**Calculated density of states near the Fermi level and surface energy for films that contain silicon**

Here we look at 8 films that contain silicon. For each one, the table gives the density of states near the Fermi level and surface energy as calculated with PBE using Quantum ESPRESSO 7.5.

```json
[
  {"crystal": "WSiC2(11-20)", "crystal structure": "P3m1", "film": "7.8 Å", "DOS within 0.2 eV of the Fermi level (states/eV per atom)": 0.380, "surface energy (J/m²)": 1.981},
  {"crystal": "NiPtSi(110)", "crystal structure": "I-4m2", "film": "9.8 Å", "DOS within 0.2 eV of the Fermi level (states/eV per atom)": 0.458, "surface energy (J/m²)": 1.431},
  {"crystal": "NbNiSi(110)", "crystal structure": "half-Heusler", "film": "6.0 Å", "DOS within 0.2 eV of the Fermi level (states/eV per atom)": 0.583, "surface energy (J/m²)": 1.854},
  {"crystal": "ZrSi(010)", "crystal structure": "Cmcm", "film": "19.9 Å", "DOS within 0.2 eV of the Fermi level (states/eV per atom)": 0.584, "surface energy (J/m²)": 2.003},
  {"crystal": "HfSi(010)", "crystal structure": "Pnma", "film": "3.8 Å", "DOS within 0.2 eV of the Fermi level (states/eV per atom)": 0.616, "surface energy (J/m²)": 1.906},
  {"crystal": "NbV2Si6(001)", "crystal structure": "C222", "film": "12.9 Å", "DOS within 0.2 eV of the Fermi level (states/eV per atom)": 0.660, "surface energy (J/m²)": 2.200},
  {"crystal": "WMoSi3Ge(110)", "crystal structure": "P4mm", "film": "4.6 Å", "DOS within 0.2 eV of the Fermi level (states/eV per atom)": 0.716, "surface energy (J/m²)": 2.009},
  {"crystal": "TiCoSi(001)", "crystal structure": "Pnma", "film": "10.3 Å", "DOS within 0.2 eV of the Fermi level (states/eV per atom)": 1.079, "surface energy (J/m²)": 2.706}
]
```

One trend stands out: when the surface energy is higher, the density of states near the Fermi level is in most cases higher too. Looking closely, WSiC2(11-20) and NbNiSi(110) do not fit the pattern. The surface energy is 1.981 J/m² for WSiC2(11-20) and 1.854 J/m² for NbNiSi(110), while the density of states near the Fermi level is 0.380 states/eV per atom for WSiC2(11-20) and 0.583 states/eV per atom for NbNiSi(110), so the density of states near the Fermi level of WSiC2(11-20) is lower.